### Values of density of states near the Fermi level and work function calculated for films with (110) faces

Listed below are the density of states near the Fermi level and work function of 17 films with (110) faces, as calculated with PBE using VASP 6.6.1. Structural relaxation was carried out with PBEsol before the calculations reported here.

```
crystal,crystal structure,film,DOS within 0.2 eV of the Fermi level (states/eV per atom),work function (eV)
Li2ScAg2(110),C2/m,10.4 Å,0.566,2.747
TiN(110),rock salt,17.8 Å,0.427,3.117
Hf2Pd(110),I4/mmm,11.5 Å,0.781,3.873
TaAl(110),P4/mmm,9.9 Å,0.566,4.112
MoSiGe(110),I4mm,11.5 Å,0.537,4.159
Fe2RuPb(110),Heusler,8.7 Å,1.145,4.254
Al4Pt(110),I4/m,8.8 Å,0.395,4.393
W6Mo(110),C2/m,13.0 Å,0.667,4.542
TiGaNiRu(110),P4mm,6.5 Å,0.493,4.573
MnPtAs(110),half-Heusler,6.3 Å,0.394,4.588
MnZn(110),CsCl type,10.4 Å,0.765,4.652
GaFe3(110),–,"8 Å, Fe at the surface",0.924,4.682
AlNiCu2(110),F-43m,8.1 Å,0.410,4.753
FeCo2Si(110),Heusler,5.9 Å,0.760,4.812
AlGaCo2(110),–,"8 Å, Al at the surface",0.727,4.843
AlNiCuRh(110),Pmm2,8.6 Å,0.870,4.858
Al2In3N5(110),–,"8 Å, Al at the surface",0.238,5.019
```

Of the crystals listed, Fe2RuPb(110) has the highest density of states near the Fermi level (1.145 states/eV per atom) and Al2In3N5(110) the lowest density of states near the Fermi level (0.238 states/eV per atom). No clear relation between the density of states near the Fermi level and the work function is apparent in this table. When the crystals are divided according to whether they contain iron, the mean density of states near the Fermi level is 0.943 states/eV per atom for the 3 that do and 0.560 states/eV per atom for those that do not.